**The volume per atom and elastic constant C11 of crystals that contain calcium**

The table below lists the volume per atom and elastic constant C11 of 12 crystals that contain calcium, which we calculate with PET-OMAD-S in UPET.

```
crystal     structure  volume per atom (Å³)  C11 (GPa)
CaGa2Se4          I-4                 25.44      66.87
Ca6P3Br2Cl       P31m                 28.67      61.91
Sr2CaBi2        P-3m1                 37.45      47.17
Ca6BiPCl6      P4/mmm                 27.64      89.67
Ca4Cu2PbBi       R-3m                 25.34      71.25
Ca2TiGeAs4        I-4                 24.62     106.29
CaPbS2         P4/mmm                 24.24      96.90
CaZrPN            R3m                 16.38     188.28
CaLi3GaTe4      P-43m                 29.16      53.58
Ca2CdSnS4      P4/mmm                 21.99     136.73
CaGe2Sn        P4/mmm                 21.58      76.28
Ca3SbN          Pm-3m                 22.14     131.60
```

Sr2CaBi2 has the largest volume per atom in the table, 37.45 Å³, and CaZrPN has the smallest, 16.38 Å³. On the whole, the volume per atom falls as the elastic constant C11 rises, with some exceptions. Ca2TiGeAs4 and CaGe2Sn go against this tendency: Ca2TiGeAs4 has the higher elastic constant C11 (106.29 GPa against 76.28 GPa), yet its volume per atom is larger (24.62 Å³ against 21.58 Å³). Another exception appears with Ca6BiPCl6 and Ca4Cu2PbBi. The elastic constant C11 of Ca6BiPCl6 is higher, 89.67 GPa compared with 71.25 GPa for Ca4Cu2PbBi, but its volume per atom (27.64 Å³) is larger than that of Ca4Cu2PbBi (25.34 Å³). For the crystals that contain bismuth, 3 in number, the mean volume per atom is 30.14 Å³, while the remaining crystals average 23.80 Å³.